## Calculated distance to the site's neighbours and change in volume per atom of point defects in crystals that contain phosphorus

For 13 point defects in crystals that contain phosphorus, the distance to the site's neighbours and change in volume per atom were obtained from PET-MAD-S 1.6+D3(BJ) calculations in UPET 0.3.1 and are collected in the following table.

```
crystal       crystal structure                                                                defect  mean distance to neighbours (Å)  change in volume (%)
AlGaIn2As2P2                 Cm                                            Pb-doped, cell of 32 atoms                            2.632                  0.91
Al4Ga3As5P2                  Cm                                                              12.5% Sn                            2.579                  1.75
WMoP2Cl2                   P3m1                                            Se-doped, cell of 24 atoms                            2.510                  0.88
TaNbP2                       C2                                                              16.7% Ti                            2.501                 -0.48
Ga2In3P5                    R3m                                            Mg-doped, cell of 30 atoms                            2.476                 -0.42
Al4AsP3                   P-4m2                       25% Ge, +1.5% biaxial strain in the (001) plane                            2.413                 -0.60
GaBP2                       R3m                                            Cd-doped, cell of 28 atoms                            2.390                  1.30
AlGa4As2P3                 Imm2                                                                25% Ge                            2.384                  1.03
AlInAsP                     R3m  Zn-doped, −1.5% biaxial strain in the (0001) plane, cell of 28 atoms                            2.376                 -1.03
Au2P3                      C2/m                                                              16.7% As                            2.357                  2.77
In4As3P                   P-4m2                                            Be-doped, cell of 32 atoms                            2.275                 -3.21
B6AsP5                       Cm                                                                10% Si                            2.015                  0.69
AlGa5P2N4                    Cm                                                                 25% C                            1.992                  0.80
```

Among the crystals considered, Au2P3 with 16.7% As has the largest change in volume per atom, at 2.77 %, while the smallest change in volume per atom, -3.21 %, is obtained for Be-doped In4As3P. The change in volume per atom does not vary in any systematic way with the distance to the site's neighbours for these crystals. The 4 crystals that contain indium have a mean change in volume per atom of -0.94 %, compared with 0.90 % for the others.